# Crystals of four elements: volume per atom and density

Calculations with PBEsol in VASP give the volume per atom and density of the 13 crystals of four elements listed in the table below. The mean atomic mass in the table is not a result of the calculations. It follows directly from the formula.

| crystal | structure | volume per atom (Å³) | density (g/cm³) | mean atomic mass (u) |
|---|---|---|---|---|
| MnCoNi5Ir | Pmmm | 11.16 | 11.15 | 74.9 |
| Mn2FeCoNi12 | Pmmm | 10.68 | 9.02 | 58.1 |
| CdAu2SnSe4 | I-42m | 27.08 | 7.21 | 117.6 |
| LuSc2TaO7 | C222_1 | 11.68 | 7.21 | 50.7 |
| SrNdCoO4 | I4mm | 11.99 | 7.02 | 50.7 |
| Sr2ZrTaO6 | P4/mmm | 13.56 | 6.65 | 54.3 |
| TiTaNb2O8 | Pmmm | 11.41 | 6.58 | 45.2 |
| NbAlCN | P4/mmm | 10.03 | 6.04 | 36.5 |
| Li3Fe3TeO8 | R-3m | 10.30 | 4.77 | 29.6 |
| Ti6AlSiC4 | P-6m2 | 12.09 | 4.47 | 32.5 |
| MgCdTeS | Cm | 28.08 | 4.38 | 74.1 |
| YAlB2N4 | P3m1 | 9.51 | 4.22 | 24.2 |
| NaAsH4O5 | P2_1/m | 10.30 | 2.67 | 16.5 |

The mean atomic mass tends to follow the volume per atom. Crystals whose volume per atom is larger mostly show a higher mean atomic mass, though not in every case. Ti6AlSiC4 is an exception: its volume per atom is larger than that of Mn2FeCoNi12 (12.09 Å³ against 10.68 Å³), yet its mean atomic mass is lower, 32.5 u against 58.1 u.